Maximum gap near the Fermi level, outward shift of the neighbours and maximum shift of a host atom of zinc vacancies in crystals that contain sulfur

The table below lists the maximum gap near the Fermi level, outward shift of the neighbours and maximum shift of a host atom of 13 zinc vacancies in crystals that contain sulfur, which we calculate with PBE in VASP 6.6.1.

| crystal | crystal structure | defect | max. gap near the Fermi level (eV) | mean outward shift of neighbours (Å) | max. shift of a host atom (Å) |
|---|---|---|---|---|---|
| ZnHgS2 | P3m1 | Zn vacancy (site 3 of 3), cell of 35 atoms | 0.338 | 0.045 | 0.2 |
| Zn5Se2S3 | Cm | Zn vacancy (site 5 of 5), cell of 29 atoms | 1.524 | 0.023 | 0.1 |
| Zn4CdSeS4 | Imm2 | Zn vacancy (site 2 of 4), cell of 29 atoms | 1.500 | 0.020 | 0.1 |
| ZnCd2Se2S | Imm2 | Zn vacancy, cell of 29 atoms | 0.941 | -0.010 | 0.2 |
| Zn2CdS3 | P3m1 | Zn vacancy (site 1 of 2), cell of 23 atoms | 1.574 | -0.015 | 0.2 |
| Zn4Te2SeS | P3m1 | Zn vacancy (next to 3 S and 1 Te), cell of 31 atoms | 1.119 | -0.025 | 0.3 |
| Zn2BeTeS2 | Imm2 | Zn vacancy (next to 4 S), cell of 29 atoms | 1.711 | -0.030 | 0.1 |
| ZnS | R3m | Zn vacancy (site 1 of 5), cell of 29 atoms | 1.899 | -0.035 | 0.1 |
| Zn4TeSeS2 | Pm | Zn vacancy (site 2 of 4), cell of 31 atoms | 1.252 | -0.062 | 0.3 |
| Zn5Se4S | R3m | Zn vacancy (site 5 of 5), cell of 29 atoms | 1.081 | -0.124 | 0.1 |
| Zn3TeSeS | P3m1 | Zn vacancy (next to 3 Se and 1 Te), +0.75% biaxial strain in the (0001) plane, cell of 23 atoms | 0.890 | -0.134 | 0.2 |
| Zn3Se2S | P6_3mc | Zn vacancy (next to 4 Se), cell of 35 atoms | 1.138 | -0.138 | 0.2 |
| Zn2SeS | R3m | Zn vacancy (next to 1 S and 3 Se), cell of 27 atoms | 1.458 | -0.138 | 0.2 |

We find no clear link between maximum shift of a host atom and outward shift of the neighbours in these data. For the 3 crystals that contain cadmium, the mean outward shift of the neighbours is -0.002 Å. For all others it is -0.062 Å.